Computed transverse speed of sound, density and Poisson's ratio for a set of crystals of three elements

Listed: transverse speed of sound, density and Poisson's ratio of 9 crystals of three elements. All values were calculated with PET-OMAD-S in UPET.

```json
[
  {"crystal": "Si8GeC7", "structure": "Pm", "transverse speed of sound (km/s)": 6.372, "density (g/cm³)": 3.48, "Poisson's ratio": 0.19},
  {"crystal": "MgV2O6", "structure": "C2/m", "transverse speed of sound (km/s)": 3.025, "density (g/cm³)": 3.13, "Poisson's ratio": 0.22},
  {"crystal": "Ca3CdO4", "structure": "Pm-3m", "transverse speed of sound (km/s)": 3.878, "density (g/cm³)": 4.61, "Poisson's ratio": 0.25},
  {"crystal": "Al8AsP7", "structure": "R3m", "transverse speed of sound (km/s)": 4.073, "density (g/cm³)": 2.54, "Poisson's ratio": 0.28},
  {"crystal": "CdSnSb2", "structure": "I-42d", "transverse speed of sound (km/s)": 1.919, "density (g/cm³)": 5.76, "Poisson's ratio": 0.30},
  {"crystal": "ZnBe2Cu3", "structure": "P-3m1", "transverse speed of sound (km/s)": 2.735, "density (g/cm³)": 7.21, "Poisson's ratio": 0.32},
  {"crystal": "TiAlMo2", "structure": "P4/mmm", "transverse speed of sound (km/s)": 2.914, "density (g/cm³)": 7.23, "Poisson's ratio": 0.33},
  {"crystal": "HfSnO4", "structure": "I4_1md", "transverse speed of sound (km/s)": 3.017, "density (g/cm³)": 8.12, "Poisson's ratio": 0.33},
  {"crystal": "HfSiC2", "structure": "P-4m2", "transverse speed of sound (km/s)": 2.747, "density (g/cm³)": 7.41, "Poisson's ratio": 0.36}
]
```

Density: maximum for HfSnO4 (8.12 g/cm³), minimum for Al8AsP7 (2.54 g/cm³). Crystals with a higher Poisson's ratio mostly have a higher density as well. An exception is Al8AsP7: its Poisson's ratio is higher than that of Si8GeC7 (0.28 against 0.19), yet its density is lower (2.54 g/cm³ against 3.48 g/cm³).